Table of density of states near the Fermi level, distance to the site's neighbours and change in volume per atom for bismuth-doped crystals

We calculated the density of states near the Fermi level, distance to the site's neighbours and change in volume per atom of 18 bismuth-doped crystals with PBEsol as implemented in the unnamed code, and the values are collected in the table.

```
crystal     crystal structure                      defect  DOS within 0.4 eV of the Fermi level (states/eV per atom)  mean distance to neighbours (Å)  change in volume (%)
Si3GeC2                Cmc2_1  Bi-doped, cell of 24 atoms                                                        0.1                            2.688                 2.029
NbC                 rock salt  Bi-doped, cell of 32 atoms                                                        0.3                            2.329                 2.867
Ge                    diamond  Bi-doped, cell of 32 atoms                                                        0.2                            2.720                 2.911
TaW5Mo2                    Pm  Bi-doped, cell of 32 atoms                                                        0.5                            2.824                 1.343
LaNiAuSn2                Cmme  Bi-doped, cell of 30 atoms                                                        0.4                            2.815                 0.815
Ti2Si3Ge                   P2  Bi-doped, cell of 36 atoms                                                        0.3                            2.802                 2.304
LiTi2O4                  Imm2  Bi-doped, cell of 35 atoms                                                        0.2                            2.265                 7.120
Ag3AuPb3Sb               Pmm2  Bi-doped, cell of 32 atoms                                                        0.4                            3.521                 0.231
CuSn2Sb3                   Cc  Bi-doped, cell of 36 atoms                                                        0.2                            2.991                 0.850
Hf2CN                   P-3m1  Bi-doped, cell of 36 atoms                                                        0.3                            2.453                 2.152
Cu3SbS4                 I-42m  Bi-doped, cell of 32 atoms                                                        0.4                            2.610                 0.952
Cu3Sn                P6_3/mmc  Bi-doped, cell of 24 atoms                                                        0.3                            2.821                 2.114
NiSi                    P2_13  Bi-doped, cell of 32 atoms                                                        0.4                            2.791                 6.594
TaW2C                    R-3m  Bi-doped, cell of 28 atoms                                                        0.5                            2.998                 0.784
Ta3Nb5N8                   Pm  Bi-doped, cell of 32 atoms                                                        0.2                            2.394                 2.891
CuAuSn2                 P-6m2  Bi-doped, cell of 32 atoms                                                        0.3                            2.917                 0.895
CoSn2                  I4/mcm  Bi-doped, cell of 24 atoms                                                        0.6                            3.160                 1.224
Si2Ge3Sn                 P3m1  Bi-doped, cell of 24 atoms                                                        0.2                            2.707                 1.295
```

The largest distance to the site's neighbours in the set belonged to Bi-doped Ag3AuPb3Sb, at 3.521 Å, while Bi-doped LiTi2O4 had the smallest distance to the site's neighbours, at 2.265 Å. Crystals with a larger distance to the site's neighbours generally had a smaller change in volume per atom, although the trend was not strict. Compared with Bi-doped Cu3SbS4, Bi-doped Ti2Si3Ge had a larger distance to the site's neighbours (2.802 Å against 2.610 Å) but a larger change in volume per atom (2.304 % against 0.952 %), contrary to the trend. A similar distance to the site's neighbours did not imply a similar change in volume per atom: Bi-doped Ti2Si3Ge (2.802 Å) and Bi-doped NiSi (2.791 Å) had values of change in volume per atom of 2.304 % and 6.594 %, respectively. For the 3 crystals that contain gold, the distance to the site's neighbours averaged 3.084 Å. The other crystals averaged 2.704 Å.